## Calculated maximum atomic spin moment and gap between filled and empty levels of point defects in crystals that contain scandium

The table lists the maximum atomic spin moment and gap between filled and empty levels of 14 point defects in crystals that contain scandium, calculated with HSE06 in the unnamed plane-wave code. Before these calculations, all structures had been relaxed with PBE.

```
crystal      crystal structure                                               defect  max. spin moment of an atom (μB)  gap between filled and empty levels (eV)
Sc2GaN3                   P3m1           Sc vacancy (site 3 of 4), cell of 35 atoms                             0.648                                      0.00
LuScSi2O7                   C2                           Cd-doped, cell of 44 atoms                             0.190                                      0.11
ScAl3O6                     R3           Al vacancy (site 2 of 3), cell of 39 atoms                             0.531                                      0.26
Sc3In2N5                  C2/m                           Pb-doped, cell of 30 atoms                             0.157                                      0.28
ScTaO4                    C2/c                         Ta vacancy, cell of 23 atoms                             1.054                                      0.38
ScAlIn2N4                P-42m                                             6.25% Cd                             0.155                                      0.47
YSc2Al2InN6                 P1           Sc vacancy (site 2 of 2), cell of 35 atoms                             0.597                                      0.55
ScAlN2                  Pmn2_1  N vacancy (next to 3 Al and 1 Sc), cell of 31 atoms                             0.110                                      0.72
ScInO3                     R3c                           Pb-doped, cell of 40 atoms                             0.166                                      1.05
ScB3O6                      C2                           Pb-doped, cell of 40 atoms                             0.173                                      1.18
ScGa3O6                     Cm           Ga vacancy (site 1 of 3), cell of 29 atoms                             0.777                                      1.27
Sc2O3                     R-3c                                             3.57% Pb                             0.160                                      1.29
Sc2Si2O7                  C2/m                           Sn-doped, cell of 55 atoms                             0.194                                      1.37
YSc2Al3N6                   Cm           Al vacancy (6-fold site), cell of 23 atoms                             0.261                                      1.41
```

For these crystals, the gap between filled and empty levels is not a useful indicator of the maximum atomic spin moment. Of all entries, the Al vacancy in YSc2Al3N6 has the largest gap between filled and empty levels (1.41 eV). The smallest belongs to the Sc vacancy in Sc2GaN3 (0.00 eV).